### Crystals that contain aluminium: mean nearest-neighbour distance and formation energy

For 16 crystals that contain aluminium we calculated the mean nearest-neighbour distance and formation energy with PET-OMAD-S, running UPET 0.3.1, and the results are summarised below.

```
crystal                mean nearest-neighbour distance (Å)  formation energy (eV/atom)
ZnAl2SnN4 (Pm)                                       1.922                     −0.7178
Al7Tl (R-3m)                                         2.838                      0.1157
Al8Cu4AgIr3 (Cm)                                     2.486                     −0.3462
YSc2AlN4 (Pm)                                        2.032                     −1.6567
AlGa2In3N6 (P31m)                                    1.971                     −0.3774
Al2GaN3 (Cm)                                         1.901                     −1.1974
AlIn5N6 (Cm)                                         2.066                     −0.2254
AlBiAsP (P3m1)                                       2.507                     −0.0095
AlGa5As6 (P31m)                                      2.451                     −0.3253
LaAlP2 (P3m1)                                        2.482                     −0.6134
Al2GaIn2As3P2 (Pm)                                   2.442                     −0.3224
LiAlSn (half-Heusler)                                2.761                     −0.1862
Ti3AlC2 (P6_3/mmc)                                   2.216                     −0.8418
Al4CuIr (R-3m)                                       2.507                     −0.3998
Al2InAsN2 (I-4m2)                                    2.074                     −0.4277
AlGaAsP (I2_12_12_1)                                 2.388                     −0.4230
```

At the top end, Al7Tl reaches a mean nearest-neighbour distance of 2.838 Å, and at the bottom end Al2GaN3 has 1.901 Å. In most cases a crystal with a higher formation energy also has a larger mean nearest-neighbour distance. One exception is AlIn5N6, whose formation energy of −0.2254 eV/atom is higher than the −0.6134 eV/atom of LaAlP2, whilst its mean nearest-neighbour distance, 2.066 Å, is smaller than 2.482 Å. The tendency also fails for AlGa2In3N6 and Ti3AlC2, where AlGa2In3N6 has the higher formation energy, at −0.3774 eV/atom against −0.8418 eV/atom, while its mean nearest-neighbour distance of 1.971 Å is smaller than the 2.216 Å of Ti3AlC2.